# Films with (001) faces: calculated electron affinity and band gap

Each of the 16 films with (001) faces in the table was calculated with HSE06 in VASP, and the columns give the resulting electron affinity and band gap. The crystal structures were relaxed beforehand with a different method, PBE.

| crystal | crystal structure | film | electron affinity (eV) | band gap (eV) |
|---|---|---|---|---|
| Ru2Sb2TeS(001) | P2_1 | 12.0 Å | 4.1 | 0.2 |
| Si(001) | C2/m | 17.4 Å, H-capped | 3.8 | 1.4 |
| SrO(001) | rock salt | 7.8 Å | 1.2 | 3.3 |
| GeO2(001) | P4_12_12 | 9.1 Å | 5.6 | 3.8 |
| Ge(001) | P4_32_12 | 9.0 Å, H-capped | 3.6 | 1.9 |
| OsS2(001) | Pa-3 | 11.3 Å | 4.4 | 1.2 |
| PbTe(001) | rock salt | 9.8 Å | 3.6 | 1.3 |
| GaN(001) | rock salt | 6.4 Å | 4.6 | 0.6 |
| ZrSiO4(001) | I4_1/a | 10.6 Å | 2.9 | 5.7 |
| SiO2(001) | P4_12_12 | 12.4 Å | 3.9 | 5.4 |
| Cs2CdF4(001) | I4/mmm | 7.4 Å | 1.1 | 5.7 |
| CsGaS2(001) | C2/c | 13.8 Å | 2.3 | 3.7 |
| CsCl(001) | rock salt | 14.2 Å | 1.0 | 5.8 |
| ZrTiO4(001) | P2_1 | 10.3 Å | 1.4 | 3.9 |
| MgO(001) | rock salt | 10.6 Å | 1.4 | 4.9 |
| LiCl(001) | rock salt | 7.7 Å | 1.1 | 6.9 |

Most crystals with a larger band gap show a smaller electron affinity, although the pattern is not strict. GeO2(001) has a larger band gap than PbTe(001) (3.8 eV against 1.3 eV), yet its electron affinity is larger: 5.6 eV against 3.6 eV. For the 3 crystals that contain sulfur, the mean band gap comes to 1.7 eV. The remaining crystals average 3.9 eV.